Work function and net spin moment per atom of films that contain cobalt

For 8 films that contain cobalt, we calculated the work function and net spin moment per atom with PBEsol in VASP, and the results are gathered in the table below.

```
crystal,crystal structure,film,work function (eV),net moment per atom (μB)
Mn2Fe3Co4Ni6(100),–,"11 Å, Mn at the surface",4.34,1.74
Co2Si(001),Pnma,7.0 Å,4.76,0.42
Ta5Al6Co9(0001),–,"10 Å, Al at the surface",4.28,0.06
TaCo3(0001),–,"10 Å, Co at the surface",5.01,0.53
Fe2CoNi2(110),I4/mmm,3.5 Å,4.81,1.77
CoW(11-20),WC type,6.7 Å,4.26,0.23
ThCo2Si2(100),I4/mmm,6.0 Å,4.16,0.00
Fe5Co(010),Cmmm,12.0 Å,4.95,2.36
```

Crystals with a larger work function mostly have a larger net spin moment per atom as well, although this is a tendency rather than a strict rule. Not every pair follows this. Although TaCo3(0001) has a larger work function than Fe2CoNi2(110) (5.01 eV against 4.81 eV), its net spin moment per atom is smaller (0.53 μB against 1.77 μB). The largest work function in the table belongs to TaCo3(0001) (5.01 eV). The smallest work function belongs to ThCo2Si2(100) (4.16 eV).